### Computed mean nearest-neighbour distance, density and formation energy for crystals of space group Im-3m

Listed below are the mean nearest-neighbour distance, density and formation energy of 16 crystals of space group Im-3m, as calculated in UPET 0.3.1 with PET-OMat-S.

\begin{tabular}{lrrr}
\hline
crystal & mean nearest-neighbour distance (Å) & density (g/cm³) & formation energy (eV/atom) \\
\hline
Al4Co3Ni & 2.4787 & 6.1 & -0.61 \\
Al4Co3Rh & 2.5086 & 6.6 & -0.70 \\
Ti4FeCo3 & 2.5748 & 6.7 & -0.40 \\
Li3ZnAg4 & 2.7414 & 6.8 & -0.22 \\
Al3GaCo4 & 2.4750 & 6.9 & -0.52 \\
Al3Ni4Sn & 2.5649 & 6.9 & -0.45 \\
AgTe3 & 3.0655 & 7.1 & 0.00 \\
Zn4Fe3Cu & 2.5453 & 8.1 & 0.08 \\
GaNi4Ge3 & 2.5559 & 8.4 & -0.13 \\
ScCd3Ag4 & 2.9540 & 8.5 & -0.07 \\
HfV3Co4 & 2.5748 & 9.0 & -0.11 \\
ZrCu4Pd3 & 2.6514 & 9.6 & -0.15 \\
Ta4Al3Ru & 2.7823 & 11.3 & 0.03 \\
CoRu7 & 2.6263 & 11.4 & 0.58 \\
Hf3VCo4 & 2.6877 & 11.4 & -0.27 \\
TaAg4W3 & 2.7989 & 14.3 & 1.03 \\
\hline
\end{tabular}

The highest density in the table belongs to TaAg4W3, at 14.3 g/cm³, while the lowest is that of Al4Co3Ni, at 6.1 g/cm³. As a general tendency, rather than a rule, the crystals with a higher formation energy are also those with a higher density. The tendency does not hold for Zn4Fe3Cu and Hf3VCo4. The formation energy is 0.08 eV/atom for Zn4Fe3Cu and -0.27 eV/atom for Hf3VCo4, but the density of Zn4Fe3Cu, 8.1 g/cm³, is lower than the 11.4 g/cm³ of Hf3VCo4. The same irregularity appears for AgTe3 relative to ZrCu4Pd3. Here AgTe3 has the higher formation energy of the two, with 0.00 eV/atom against -0.15 eV/atom, and yet its density is lower, amounting to 7.1 g/cm³ as against 9.6 g/cm³ for ZrCu4Pd3.